## Calculated values of maximum zone-centre phonon frequency without LO shift and density, crystals that contain niobium

For 14 crystals that contain niobium, the maximum zone-centre phonon frequency without LO shift and density were calculated with PBEsol in the unnamed code. The results are given below. Some of these crystals exist only on paper. Calculations of this kind do not tell whether all of them can be made.

| crystal | structure | max. phonon at Γ, no LO shift (cm⁻¹) | density (g/cm³) |
|---|---|---|---|
| Ta5NbC3 | P31m | 683 | 13.98 |
| TiNbCr2O8 | Cmmm | 781 | 5.04 |
| TaNb7 | I4/mmm | 219 | 9.85 |
| TiNbSe4 | Cmmm | 328 | 5.67 |
| TiNb2C | P6_3/mmc | 630 | 6.92 |
| TiTa2NbC4 | I-4m2 | 663 | 10.66 |
| NbB | Cmcm | 618 | 7.67 |
| Ta6NbC7 | Immm | 665 | 13.68 |
| TaNbGa2O8 | P2 | 814 | 7.07 |
| Sc3NbN4 | Pm-3m | 537 | 5.46 |
| Ta2NbSi2Ge4 | C222 | 373 | 9.65 |
| Nb3W | P4/mmm | 244 | 11.34 |
| TiNbRu2 | P4/mmm | 297 | 9.65 |
| NbV | CsCl type | 242 | 7.81 |

Ta5NbC3 shows the highest density in the table (13.98 g/cm³). The lowest density belongs to TiNbCr2O8 (5.04 g/cm³). The maximum zone-centre phonon frequency without LO shift and the density show no clear relation in this table. A mean density of 11.31 g/cm³ is found for the 4 crystals that contain carbon. The other crystals average 7.92 g/cm³.